## Elastic constant C11, transverse speed of sound and lattice parameter a for a set of crystals of space group P-4m2

The table below lists the elastic constant C11, transverse speed of sound and lattice parameter a of 14 crystals of space group P-4m2, all calculated with PET-OMAD-S+D3(BJ) in UPET.

```
crystal	C11 (GPa)	transverse speed of sound (km/s)	a (Å)
AlB3P4	258	5.46	3.276
Zn6SeS5	132	2.65	3.785
AlGa3P4	154	3.41	3.817
Ga2AsP	138	2.84	3.884
Al2AsP	140	3.48	3.907
GaInP2	130	2.72	3.950
AlIn3P4	125	2.72	4.043
Mg2SeS	79	2.16	4.055
GaInAs2	108	2.26	4.101
Cd6SeS5	89	1.69	4.112
Al2SbAs	111	2.80	4.138
In2AsP	109	2.28	4.188
GaInSb2	88	1.99	4.397
In2SbAs	89	1.96	4.402
```

Of the crystals listed, AlB3P4 has the highest elastic constant C11, 258 GPa, and Mg2SeS the lowest, 79 GPa. The transverse speed of sound and the elastic constant C11 go roughly hand in hand: a higher transverse speed of sound usually comes with a higher elastic constant C11. Al2SbAs and Zn6SeS5 go against this trend. Al2SbAs has the higher transverse speed of sound of the two (2.80 km/s against 2.65 km/s), yet its elastic constant C11, 111 GPa, is lower than that of Zn6SeS5, 132 GPa. One more exception involves Mg2SeS and Cd6SeS5. If we compare the two, the transverse speed of sound of Mg2SeS is higher, 2.16 km/s against 1.69 km/s. Its elastic constant C11, however, is lower: 79 GPa for Mg2SeS and 89 GPa for Cd6SeS5. Taking the 7 crystals that contain phosphorus as one group and the rest as another, the mean elastic constant C11 comes to 151 GPa and 99 GPa.